# Crystals of four elements: computed density, mean nearest-neighbour distance, minimum direct gap and estimated Vickers hardness

The table lists density, mean nearest-neighbour distance, minimum direct gap and estimated Vickers hardness for 19 crystals of four elements, calculated at the PBEsol level with VASP.

```
crystal       structure  density (g/cm³)  mean nearest-neighbour distance (Å)  minimum direct gap (eV)  estimated Vickers hardness (GPa)
AlGaB2N4          P-42m              4.4                               1.6970                      3.2                              27.2
Al2InAsP2         I-4m2              3.7                               2.4222                      1.7                               5.9
AlGaAsP      I2_12_12_1              3.9                               2.3882                      1.4                               6.8
AlGa4AsP4           R3m              4.1                               2.3647                      1.3                               7.5
AlGa2As2P         I-4m2              4.4                               2.4115                      1.3                               6.7
Al4SbAs2P         I-42m              3.6                               2.4354                      1.1                               5.7
InB4Sb4P            I-4              6.0                               2.1892                      1.1                              10.3
Al2GaSb2P            Cm              4.3                               2.4674                      0.8                               5.2
Al3SbAsP             Cm              3.6                               2.4371                      0.8                               5.6
Al3GaIn2N6         P3m1              5.3                               1.9358                      0.7                              12.7
Al2BAsP2          I-4m2              3.1                               2.2303                      0.7                               8.0
Al2Ga2SbAs3       P-4m2              4.6                               2.4928                      0.7                               5.6
AlIn2As2P            Cm              4.8                               2.4598                      0.6                               4.9
Al4SbAs2P         P-42m              3.6                               2.4524                      0.5                               5.6
Al2B2AsP3          Amm2              3.1                               2.1238                      0.4                              10.7
Ga2BAsP2          I-4m2              4.5                               2.2191                      0.4                               9.2
Al2In2Sb3As        Pmm2              5.0                               2.6504                      0.3                               3.9
AlGaIn2As4        P-42m              5.1                               2.5120                      0.2                               4.9
Al4As2PN             Cm              3.4                               2.1656                      0.2                               6.2
```

AlGaB2N4 has the highest estimated Vickers hardness in the table (27.2 GPa), and Al2In2Sb3As has the lowest estimated Vickers hardness (3.9 GPa). A higher estimated Vickers hardness generally goes with a smaller mean nearest-neighbour distance across these crystals. The tendency does not hold for AlGa4AsP4 and Al4As2PN. With a higher estimated Vickers hardness (7.5 GPa against 6.2 GPa), AlGa4AsP4 still has a larger mean nearest-neighbour distance (2.3647 Å against 2.1656 Å). Averaged over the 3 crystals that contain nitrogen, the estimated Vickers hardness is 15.4 GPa, compared with 6.7 GPa for the rest.